Calculations with vdW-DF-cx+U in VASP 6.6.1 give the band gaps for the 11 crystals of three elements in the table below. The atomic positions and cell shapes come from an earlier relaxation with PBE. Note the difference in origin: the mean atomic mass follows from the formula, while the other values were calculated.

| crystal | mean atomic mass (u) | band gap (eV) |
|---|---|---|
| Pb6Se5S (Cm) | 139.18 | 1.189 |
| Hg6Se5S (Cm) | 135.87 | 0.000 |
| SmSbTe (P4/nmm) | 133.24 | 0.000 |
| PrSbTe (P4/nmm) | 130.09 | 0.000 |
| LaSbTe (P4/nmm) | 129.42 | 0.000 |
| Cd6Se5S (Cm) | 91.78 | 0.506 |
| Zn6Se5S (Cm) | 68.27 | 1.442 |
| Mg6Se5S (Cm) | 47.73 | 2.632 |
| ZrTi3O8 (Cm) | 30.23 | 3.367 |
| KCrF3 (C2/m) | 29.62 | 2.125 |
| KMgF3 (cubic perovskite) | 24.08 | 7.103 |

Crystals with a higher mean atomic mass mostly have a smaller band gap. Pb6Se5S and LaSbTe go against the tendency. Although the mean atomic mass of Pb6Se5S is higher (139.18 u versus 129.42 u), its band gap is larger than that of LaSbTe (1.189 eV versus 0.000 eV). Consider the series Zn6Se5S 1.442 eV, Cd6Se5S 0.506 eV, Hg6Se5S 0.000 eV. Here one element is replaced by the next one down its group, and each time the band gap decreases.